The table below lists the formation energy and mean nearest-neighbour distance of 20 crystals of four elements, all calculated with PBE in VASP.

```
crystal	structure	formation energy (eV/atom)	mean nearest-neighbour distance (Å)
ZrHfGe2O8	Cm	-2.474	1.950
Ti2SnPb3O9	P4/mmm	-1.978	2.150
Ta3NbV2N6	P3	-1.112	2.035
NaLiSi4N6	Cm	-1.082	1.805
Mg5Cd3Se3S5	Cm	-1.082	2.510
ZrNb3Mo2N6	P3m1	-0.851	2.214
K2Na2PBr	P4mm	-0.758	3.030
KCuH2O2	Amm2	-0.685	1.407
Ti2Pb2P3Cl3	P-6m2	-0.600	2.642
NbMo2CN2	P3m1	-0.517	2.186
ScGaInN3	Imm2	-0.462	2.185
Zn2Hg2PbS5	Imm2	-0.415	2.467
Al4AsPSe3	P-6m2	-0.269	2.519
AlGa2B3P6	Cm	-0.174	2.084
GeBiSbS4	I-4m2	-0.170	2.755
FeCo3Pt3Mo	P-4m2	-0.121	2.623
ZrCo2SnH6	Amm2	-0.049	1.733
InCuAu2Sb	P3m1	-0.028	2.741
Si3SnPbC3	Pmm2	0.341	2.098
Si3Ge3Sn2C2	P3m1	0.445	2.202
```

If we set the mean nearest-neighbour distance against the formation energy, no clear pattern emerges for these crystals.